Calculations with PBEsol in VASP 6.6.1 give the electronic permittivity, lattice parameter b and lattice parameter c of the 10 crystals of space group Immm that contain nitrogen listed below.

```
crystal  electronic relative permittivity  b (Å)  c (Å)
Hf2SN2                                8.0  4.111  11.33
Y2InN3                                9.3  4.830  10.05
ScIn2N3                               9.7  4.640   9.65
Sc2InN3                               9.5  4.539   9.58
YAl2N3                                7.3  4.570   9.15
Al2InN3                               6.5  4.329   9.10
ScAl2N3                               7.1  4.291   8.86
AlGa2N3                               6.9  4.166   8.84
Al2GaN3                               5.9  4.107   8.72
Al2BN3                                6.5  4.003   8.17
```

The highest electronic permittivity belongs to ScIn2N3 (9.7), the lowest electronic permittivity to Al2GaN3 (5.9). As a rule, though not without exceptions, a higher electronic permittivity goes with a larger lattice parameter c in this table. Compare ScIn2N3 with Hf2SN2: a higher electronic permittivity for ScIn2N3 (9.7 against 8.0) comes with a smaller lattice parameter c (9.65 Å against 11.33 Å). Among the 6 crystals that contain aluminium, the mean electronic permittivity is 6.7. The other crystals give a mean of 9.1.